Lattice parameter a, density of states near the Fermi level and basal-plane product of resistivity and mean free path for a set of crystals of the CdI2 type

The table lists the lattice parameter a, density of states near the Fermi level and basal-plane product of resistivity and mean free path of 9 crystals of the CdI2 type, calculated with rev-vdW-DF2 in VASP 6.6.1.

| crystal | a (Å) | DOS within 0.2 eV of the Fermi level (states/eV per atom) | basal-plane product of resistivity and mean free path (×10⁻¹⁶ Ω m²) |
|---|---|---|---|
| HfTe2 | 3.9299 | 0.3 | 34.909 |
| PdS2 | 3.5873 | 0.3 | 19.777 |
| PdSe2 | 3.7792 | 0.4 | 12.880 |
| PtTe2 | 4.0713 | 0.4 | 16.494 |
| CoTe2 | 3.7567 | 0.5 | 11.918 |
| RhTe2 | 3.9324 | 0.6 | 10.643 |
| IrTe2 | 3.9623 | 0.6 | 11.079 |
| IrRu2 | 2.6931 | 1.0 | 3.759 |
| PtRu2 | 2.7115 | 1.1 | 3.897 |

A higher density of states near the Fermi level tends to go with a smaller basal-plane product of resistivity and mean free path. PtRu2 and IrRu2 run against this: PtRu2 has the higher density of states near the Fermi level (1.1 states/eV per atom against 1.0 states/eV per atom), yet its basal-plane product of resistivity and mean free path is larger (3.897 ×10⁻¹⁶ Ω m² against 3.759 ×10⁻¹⁶ Ω m²).

The series CoTe2 11.918 ×10⁻¹⁶ Ω m², RhTe2 10.643 ×10⁻¹⁶ Ω m², IrTe2 11.079 ×10⁻¹⁶ Ω m² replaces one element by the next in its group, yet the basal-plane product of resistivity and mean free path follows no single direction. The basal-plane product of resistivity and mean free path is largest for HfTe2 and smallest for IrRu2, at 34.909 ×10⁻¹⁶ Ω m² and 3.759 ×10⁻¹⁶ Ω m².